## Exercise: comparing elastic constant C44, Young's modulus and elastic constant C13 across crystals that contain molybdenum

Here we look at 7 crystals that contain molybdenum. Their elastic constant C44, Young's modulus and elastic constant C13 were calculated with LDA, using CP2K, and are collected in the table.

| crystal | C44 (GPa) | Young's modulus (GPa) | C13 (GPa) |
|---|---|---|---|
| MoAsBr (R3m) | 26.4 | 99.8 | 26.23 |
| MoSeS (R3m) | 20.6 | 102.7 | 19.83 |
| TiMoS4 (P-6m2) | 11.2 | 83.9 | 16.36 |
| ZrMoN2 (P-6m2) | 147.9 | 374.7 | 242.59 |
| Mo2Te3Se (P-3m1) | 20.1 | 81.6 | 14.09 |
| MoTeSe (P6_3mc) | 20.8 | 87.6 | 14.82 |
| Mo2TeSe2S (R3m) | 18.8 | 90.5 | 17.81 |

Looking down the elastic constant C13 column, the largest value belongs to ZrMoN2 (242.59 GPa) and the smallest to Mo2Te3Se (14.09 GPa). On the whole, a higher Young's modulus goes with a higher elastic constant C13 in this table. Not every pair follows this. Although MoSeS has a higher Young's modulus than MoAsBr (102.7 GPa against 99.8 GPa), its elastic constant C13 is lower (19.83 GPa against 26.23 GPa). A mean elastic constant C13 of 16.64 GPa is found for the 4 crystals that contain selenium, and one of 95.06 GPa for the rest.